**The density and volume per atom of crystals of space group R-3c that contain sulfur**

Below are calculated values for 10 crystals of space group R-3c that contain sulfur. The table gives the density and volume per atom, computed with PBE in VASP 6.6.1. The formula alone gives the mean atomic mass. No calculation was needed for it.

| crystal | density (g/cm³) | mean atomic mass (u) | volume per atom (Å³) |
|---|---|---|---|
| Be2S3 | 2.7 | 22.84 | 14.11 |
| Na3SF | 2.2 | 24.01 | 17.96 |
| LiPS3 | 2.7 | 26.82 | 16.71 |
| K3S2 | 1.5 | 36.28 | 39.21 |
| InBS3 | 4.5 | 44.36 | 16.32 |
| Ge2S3 | 3.9 | 48.29 | 20.32 |
| CaPtS3 | 5.6 | 66.27 | 19.49 |
| Zr3S2 | 5.6 | 67.56 | 19.87 |
| Ba3S2 | 4.0 | 95.22 | 39.67 |
| TaBiS3 | 7.7 | 97.22 | 21.10 |

The density is highest for TaBiS3 (7.7 g/cm³) and lowest for K3S2 (1.5 g/cm³). As a tendency, the mean atomic mass is higher in crystals whose density is higher.

Compare Be2S3 with K3S2. The density is 2.7 g/cm³ for Be2S3 and 1.5 g/cm³ for K3S2. The mean atomic mass is 22.84 u for Be2S3 and 36.28 u for K3S2, so it is lower for the crystal with the higher density. Why is K3S2 less dense than Be2S3? Its atoms are heavier, but they need more space. The volume per atom is 39.21 Å³ for K3S2 and 14.11 Å³ for Be2S3. This explains the result. PBE tends to give slightly larger volumes than measured. Densities from PBE are thus slightly too low.